This page collects calculated lattice thermal conductivity at 300 K and transverse speed of sound for 6 crystals that contain lithium. The calculations used PET-MAD-S 1.6 as implemented in UPET.

```
crystal      structure  lattice thermal conductivity at 300 K (W/(m K))  transverse speed of sound (km/s)
LiF          rock salt                                             14.2                               4.4
LiZnP     half-Heusler                                              9.5                               3.9
LiAlGeO4           I-4                                             12.0                               3.3
LiZnSb    half-Heusler                                              5.5                               2.4
LiGaSe2          I-42d                                              9.4                               2.1
BaLiBi           P-6m2                                              3.7                               1.8
```

At the two ends of the lattice thermal conductivity at 300 K range are LiF, with 14.2 W/(m K), and BaLiBi, with 3.7 W/(m K). There is a general tendency for the lattice thermal conductivity at 300 K to be higher in crystals where the transverse speed of sound is higher. An exception appears with LiZnP, whose transverse speed of sound of 3.9 km/s exceeds that of LiAlGeO4 (3.3 km/s). Its lattice thermal conductivity at 300 K, 9.5 W/(m K), is nevertheless lower than that of LiAlGeO4, 12.0 W/(m K).